## Crystals of space group Pm: densities

Listed below are the densities of 16 crystals of space group Pm, as calculated with r2SCAN in the unnamed plane-wave code. Mean atomic masses are derived from the formulas and do not come from the calculations.

```
crystal        mean atomic mass (u)  density (g/cm³)
Si5GeP8                        32.9            2.667
MgMnCu4Si2S8                   40.4            3.622
AlGaPN                         35.4            3.837
Ba4ClF7                        59.8            4.821
Ge5SnN8                        42.4            5.418
Y7ScO12                        43.0            5.652
Ba4ZnCd3Se4O4                  83.2            5.747
TiNb2Al5Co4                    50.4            6.120
YScAl2In2N6                    41.8            6.122
Ti2Al3Ag3                      62.5            6.320
HfWO5                          63.2            7.739
Cu2Ag10Sn3Sb                  105.2            9.598
HfTiW2Si4                      88.3            9.794
In2NiCuAgPd3                   97.4           10.467
NiPtIr2Si4                     93.8           11.117
NiPt5Si5Ge                    103.9           12.065
```

A higher density usually goes with a higher mean atomic mass in this table, with some exceptions. Not every pair follows this. YScAl2In2N6 has a higher density than Ba4ClF7, 6.122 g/cm³ against 4.821 g/cm³, yet its mean atomic mass is lower: 41.8 u against 59.8 u. Ba4ClF7 is the less dense of the two even though its atoms are heavier. The reason is that they take up more room, with a volume per atom of 20.6 Å³ against 11.3 Å³ for YScAl2In2N6. A close match in density does not mean a close match in mean atomic mass. Y7ScO12 has 5.652 g/cm³ and Ba4ZnCd3Se4O4 5.747 g/cm³, yet the mean atomic mass is 43.0 u for the one and 83.2 u for the other. Of the entries, 3 contain nickel. Their mean density is 11.216 g/cm³, while the remaining crystals average 5.958 g/cm³. At the top end of the density range stands NiPt5Si5Ge with 12.065 g/cm³. The bottom end is Si5GeP8 with 2.667 g/cm³.